For 10 crystals of four elements I computed the maximum zone-centre phonon frequency without LO shift, volume per atom, formation energy and density using PBEsol as implemented in the unnamed plane-wave code. The values are collected below.

| crystal | max. phonon at Γ, no LO shift (cm⁻¹) | volume per atom (Å³) | formation energy (eV/atom) | density (g/cm³) |
|---|---|---|---|---|
| In3SbAsP (Imm2) | 285 | 29.23 | -0.126 | 5.42 |
| Zn2CdSe2S (P3m1) | 310 | 23.10 | -0.664 | 5.19 |
| YSc2InP4 (I4/mmm) | 334 | 19.95 | -1.081 | 4.34 |
| Sc3Al3Ga2Pt (P-62m) | 371 | 17.34 | -0.875 | 5.85 |
| Ga2SbAsN2 (P3m1) | 560 | 17.09 | 0.203 | 5.90 |
| TiCuRhW (P4mm) | 273 | 14.12 | -0.150 | 11.71 |
| Ba2ZrTiO6 (P4mm) | 754 | 13.60 | -3.286 | 6.22 |
| TiMoPb2O6 (I4/m) | 735 | 12.30 | -1.988 | 8.83 |
| Nb4MoCN4 (P3m1) | 690 | 10.61 | -0.981 | 8.39 |
| HfTi2VN4 (Pmm2) | 732 | 9.63 | -1.623 | 8.22 |

Ba2ZrTiO6 has the highest maximum zone-centre phonon frequency without LO shift in the table, 754 cm⁻¹, and TiCuRhW the lowest, 273 cm⁻¹. I see the formation energy and the maximum zone-centre phonon frequency without LO shift moving in opposite directions in most cases: a crystal with a higher formation energy usually has a lower maximum zone-centre phonon frequency without LO shift. An exception I find is Ga2SbAsN2, whose formation energy (0.203 eV/atom) is higher than that of Zn2CdSe2S (-0.664 eV/atom) while its maximum zone-centre phonon frequency without LO shift (560 cm⁻¹) is higher than that of Zn2CdSe2S (310 cm⁻¹). I get a mean maximum zone-centre phonon frequency without LO shift of 661 cm⁻¹ for the 3 crystals that contain nitrogen and 437 cm⁻¹ for the remaining ones.